The band gap, elastic constant C11 and lattice parameter c of 8 crystals of space group P-3m1 follow. They were calculated with VASP, using r2SCAN+D3(BJ).

```
crystal  band gap (eV)  C11 (GPa)  c (Å)
Zr3SiS8            0.0     147.13   5.78
Mg3Sb2             0.5      85.37   7.18
ZrSi3S8            0.5     168.05   5.82
Zr2Se3S            0.7     124.24   6.12
Zr2SeS3            0.9     136.60   5.95
Mg3P2              1.6     132.04   6.47
K2GeF6             7.1      76.92   4.56
Rb2GeF6            7.1      65.33   4.72
```

There is a negative tendency. Where the elastic constant C11 is higher, the band gap is mostly smaller. Compare Zr2SeS3 and Mg3Sb2. The elastic constant C11 of Zr2SeS3 is higher: 136.60 GPa against 85.37 GPa. But its band gap is larger: 0.9 eV against 0.5 eV.